Here you will find 6 silicon-doped crystals together with their maximum atomic spin moment and maximum gap near the Fermi level. Every value comes from a PBE calculation run in SIESTA 5.4.2. The geometries going into these calculations come from a prior relaxation with PBEsol.

```json
[
  {"crystal": "BaZrP2O8", "crystal structure": "P-3m1", "defect": "Si-doped, cell of 36 atoms", "max. spin moment of an atom (μB)": 0.4, "max. gap near the Fermi level (eV)": 3.86},
  {"crystal": "AlBP2", "crystal structure": "–", "defect": "Si-doped, sheet, cell of 32 atoms", "max. spin moment of an atom (μB)": 0.3, "max. gap near the Fermi level (eV)": 1.32},
  {"crystal": "ScAlN2", "crystal structure": "P3m1", "defect": "Si-doped, cell of 36 atoms", "max. spin moment of an atom (μB)": 0.5, "max. gap near the Fermi level (eV)": 1.08},
  {"crystal": "Ag3AsS3", "crystal structure": "R3c", "defect": "Si-doped, cell of 28 atoms", "max. spin moment of an atom (μB)": 0.2, "max. gap near the Fermi level (eV)": 0.73},
  {"crystal": "K4ZnP2", "crystal structure": "R-3m", "defect": "Si-doped, cell of 28 atoms", "max. spin moment of an atom (μB)": 0.6, "max. gap near the Fermi level (eV)": 0.60},
  {"crystal": "Sc3Al2N5", "crystal structure": "C2/m", "defect": "Si-doped, cell of 30 atoms", "max. spin moment of an atom (μB)": 0.3, "max. gap near the Fermi level (eV)": 0.37}
]
```

In this table, maximum gap near the Fermi level and maximum atomic spin moment do not appear to be related in any clear way. The 3 crystals that contain phosphorus have a mean maximum gap near the Fermi level of 1.93 eV. The others average 0.73 eV.